### Results for crystals of space group Cmmm: density and mean nearest-neighbour distance

For this part of the work we calculated the density and mean nearest-neighbour distance of 10 crystals of space group Cmmm, using MACE-MPA-0 as implemented in MACE, and the results are collected in the table below. The column for mean atomic mass is derived from the formulas alone and required no calculation.

```
crystal      density (g/cm³)  mean nearest-neighbour distance (Å)  mean atomic mass (u)
AuPt                  19.268                                 2.80                196.03
AlRe2B2               13.383                                 2.10                 84.20
Mn3CoIr2Ge6            9.278                                 2.48                 87.00
MgBi2O6                7.308                                 2.12                 59.81
ZrGa2                  7.090                                 2.80                 76.89
Si3PbO8                6.083                                 1.83                 34.95
NaLaZr2O6              5.246                                 2.20                 44.03
NbSO                   4.897                                 2.20                 46.99
NaNb2O5                4.640                                 2.10                 36.10
NbCrS2O2               4.343                                 2.16                 40.17
```

Of all the entries, AuPt shows the highest density, namely 19.268 g/cm³, and NbCrS2O2 the lowest, namely 4.343 g/cm³. There is a general tendency for the mean atomic mass to be higher where the density is higher, even if not every crystal follows it. This tendency does not hold everywhere. Si3PbO8 has a higher density than NbSO (6.083 g/cm³ against 4.897 g/cm³), yet its mean atomic mass of 34.95 u is lower than the 46.99 u of NbSO. Although the atoms of NbSO are heavier, it is the less dense of the two because they take up more room, with a volume per atom of 15.932 Å³ against 9.542 Å³ for Si3PbO8. Since density is the mean atomic mass divided by the volume per atom, the larger volume accounts for the result. The 6 crystals that contain oxygen have a mean density of 5.420 g/cm³, against 12.255 g/cm³ for the remaining ones.